### Lattice parameter c, maximum zone-centre phonon frequency without LO shift and Fermi velocity: results for crystals of the CdI2 type

Below are 7 crystals of the CdI2 type with their lattice parameter c, maximum zone-centre phonon frequency without LO shift and Fermi velocity. We computed them with PBEsol, using VASP.

```
crystal   c (Å)  max. phonon at Γ, no LO shift (cm⁻¹)  mean Fermi velocity (×10⁵ m/s)
SnTe2    5.7039                                 146.8                             9.4
RhTe2    5.2963                                 197.3                             6.5
ZrTe2    6.5839                                 221.3                             5.4
Ni2Rh    6.1317                                 282.4                             2.8
Co2Pd    6.2038                                 297.9                             3.8
Al2Ni    6.0474                                 361.0                             6.3
MgSi2    4.8494                                 437.7                             8.8
```

- The highest Fermi velocity is found for SnTe2 (9.4 ×10⁵ m/s), the lowest Fermi velocity for Ni2Rh (2.8 ×10⁵ m/s).
- Where the Fermi velocity is higher, the lattice parameter c is usually smaller.
- Compare ZrTe2 and Ni2Rh. ZrTe2 has a higher Fermi velocity (5.4 ×10⁵ m/s, against 2.8 ×10⁵ m/s for Ni2Rh), but a larger lattice parameter c (6.5839 Å, against 6.1317 Å).